### Computed minimum direct gap and Poisson's ratio for crystals that contain aluminium

For 10 crystals that contain aluminium, the minimum direct gap and Poisson's ratio were calculated with PBEsol. The calculations were performed with the unnamed code, and the results are collected in the table.

| crystal | minimum direct gap (eV) | Poisson's ratio |
|---|---|---|
| AlGa2InO6 (P-3m1) | 2.23 | 0.331 |
| Y3AlN4 (Pm) | 1.73 | 0.358 |
| Zn2AlInO5 (P6_3/mmc) | 1.57 | 0.352 |
| AlCu2BSe4 (I-4) | 1.38 | 0.305 |
| Al4SbAs2P (Cm) | 0.93 | 0.271 |
| Al3B2AsP4 (R3m) | 0.66 | 0.255 |
| AlIn5N6 (P31m) | 0.26 | 0.313 |
| AlIn2Sb3 (C222_1) | 0.24 | 0.284 |
| Sc3AlN4 (Pmmm) | 0.20 | 0.201 |
| AlGaInSb2P (C222_1) | 0.17 | 0.273 |

With 0.358, Y3AlN4 has the highest Poisson's ratio of all crystals in the table, whereas the Poisson's ratio of Sc3AlN4 is lowest, at 0.201. Where the Poisson's ratio is higher, the minimum direct gap is mostly larger too. An exception to this trend is AlIn5N6: its Poisson's ratio is higher than that of Al4SbAs2P (0.313 vs 0.271), yet its minimum direct gap is smaller (0.26 eV vs 0.93 eV). From calculations of this kind it is not apparent whether all of these crystals can be made. Some of them exist only on paper.